The phonon-limited resistivity at 300 K, Debye temperature, electron mean free path at 300 K and bulk modulus of crystals that contain iridium

The 13 crystals that contain iridium in the table below were calculated with PBEsol in the unnamed code, and for each we give the phonon-limited resistivity at 300 K, Debye temperature, electron mean free path at 300 K and bulk modulus.

```json
[
  {"crystal": "Ir3Si2 (P-3m1)", "resistivity from phonons at 300 K (μΩ cm)": 4, "elastic Debye temperature (K)": 379.1, "electron mean free path at 300 K (nm)": 34.3, "bulk modulus (GPa)": 267.43},
  {"crystal": "TaIr3 (Cu3Au type)", "resistivity from phonons at 300 K (μΩ cm)": 8, "elastic Debye temperature (K)": 438.2, "electron mean free path at 300 K (nm)": 19.3, "bulk modulus (GPa)": 356.05},
  {"crystal": "TiVIrMo (F-43m)", "resistivity from phonons at 300 K (μΩ cm)": 17, "elastic Debye temperature (K)": 449.9, "electron mean free path at 300 K (nm)": 17.9, "bulk modulus (GPa)": 252.72},
  {"crystal": "In2Ir (P4/mmm)", "resistivity from phonons at 300 K (μΩ cm)": 10, "elastic Debye temperature (K)": 246.5, "electron mean free path at 300 K (nm)": 16.4, "bulk modulus (GPa)": 112.92},
  {"crystal": "ZrIr3 (Cu3Au type)", "resistivity from phonons at 300 K (μΩ cm)": 10, "elastic Debye temperature (K)": 404.5, "electron mean free path at 300 K (nm)": 10.4, "bulk modulus (GPa)": 298.47},
  {"crystal": "AlIr7 (Fm-3m)", "resistivity from phonons at 300 K (μΩ cm)": 9, "elastic Debye temperature (K)": 438.5, "electron mean free path at 300 K (nm)": 8.0, "bulk modulus (GPa)": 350.70},
  {"crystal": "CuIr (Pmmn)", "resistivity from phonons at 300 K (μΩ cm)": 17, "elastic Debye temperature (K)": 341.6, "electron mean free path at 300 K (nm)": 5.5, "bulk modulus (GPa)": 245.71},
  {"crystal": "TiIr2W (P4/mmm)", "resistivity from phonons at 300 K (μΩ cm)": 20, "elastic Debye temperature (K)": 365.4, "electron mean free path at 300 K (nm)": 4.9, "bulk modulus (GPa)": 296.11},
  {"crystal": "IrWGe2 (Heusler)", "resistivity from phonons at 300 K (μΩ cm)": 25, "elastic Debye temperature (K)": 295.5, "electron mean free path at 300 K (nm)": 4.5, "bulk modulus (GPa)": 231.64},
  {"crystal": "Ta2IrW (Heusler)", "resistivity from phonons at 300 K (μΩ cm)": 27, "elastic Debye temperature (K)": 325.8, "electron mean free path at 300 K (nm)": 3.7, "bulk modulus (GPa)": 279.94},
  {"crystal": "IrW7 (Pm-3)", "resistivity from phonons at 300 K (μΩ cm)": 30, "elastic Debye temperature (K)": 370.5, "electron mean free path at 300 K (nm)": 3.7, "bulk modulus (GPa)": 327.76},
  {"crystal": "TiAlIrW (F-43m)", "resistivity from phonons at 300 K (μΩ cm)": 31, "elastic Debye temperature (K)": 351.1, "electron mean free path at 300 K (nm)": 2.7, "bulk modulus (GPa)": 225.75},
  {"crystal": "Ta7Ir (Pm-3)", "resistivity from phonons at 300 K (μΩ cm)": 59, "elastic Debye temperature (K)": 299.5, "electron mean free path at 300 K (nm)": 2.3, "bulk modulus (GPa)": 233.07}
]
```

Broadly, where the bulk modulus is higher, the Debye temperature is higher too. The trend does not hold for IrW7 and TiVIrMo. Although the bulk modulus of IrW7 is higher (327.76 GPa versus 252.72 GPa), its Debye temperature (370.5 K) is lower than that of TiVIrMo (449.9 K). Of all the entries, TaIr3 reaches the highest bulk modulus (356.05 GPa), while In2Ir has the lowest bulk modulus (112.92 GPa).